I ran rev-vdW-DF2 calculations in Quantum ESPRESSO 7.5 for 12 crystals of space group Pm that contain selenium. The table gives their band gap and volume per atom.

```
crystal        band gap (eV)  volume per atom (Å³)
HfTiTe2Se2             0.000                 25.92
GaIn3Se2S2             0.418                 26.93
Ge3SnTeSeS2            0.361                 24.62
Re2W2Te7Se             0.000                 25.36
Mo4Te3Se3S2            0.000                 21.96
Pb8Se5S3               0.330                 28.29
Ga4Tl4Se7S             0.000                 27.49
Ga3SbTe4Se2            0.306                 28.17
ZrSeS2                 0.687                 22.17
Ge2Sn2Te3Se            0.178                 29.09
Ge3PbTe2SeS            0.256                 26.53
Bi4Sb4Te5SeS6          0.464                 28.75
```

Mo4Te3Se3S2 has a volume per atom of 21.96 Å³ and ZrSeS2 one of 22.17 Å³, nearly the same. The band gap is 0.000 eV for Mo4Te3Se3S2 but 0.687 eV for ZrSeS2. In this set, the band gap doesn't follow the volume per atom in any clear direction. 8 crystals in the table contain sulfur. Their mean band gap is 0.315 eV, against 0.121 eV for the others.